This table covers 6 crystals of space group Pnnm that contain selenium. It gives their density and mean nearest-neighbour distance, calculated with MACE-MPA-0. The program was MACE 0.3.16. Mean atomic mass comes from the chemical formula alone, not from the calculations.

\begin{tabular}{lrrr}
\hline
crystal & density (g/cm³) & mean atomic mass (u) & mean nearest-neighbour distance (Å) \\
\hline
Mg3B2Se6 & 3.9 & 51.67 & 2.1743 \\
FeSe2 & 7.2 & 71.26 & 2.3539 \\
RuSe2 & 7.6 & 86.34 & 2.4887 \\
La4Se3N2 & 5.7 & 91.17 & 2.6234 \\
InSe & 5.6 & 96.90 & 2.6655 \\
LaAuSe2 & 7.1 & 123.46 & 2.6060 \\
\hline
\end{tabular}

The mean nearest-neighbour distance is largest for InSe, 2.6655 Å, and smallest for Mg3B2Se6, 2.1743 Å. There is a positive tendency. Where the mean atomic mass is higher, the mean nearest-neighbour distance is mostly larger too. Compare LaAuSe2 and La4Se3N2. The mean atomic mass of LaAuSe2 is higher: 123.46 u against 91.17 u. But its mean nearest-neighbour distance is smaller: 2.6060 Å against 2.6234 Å.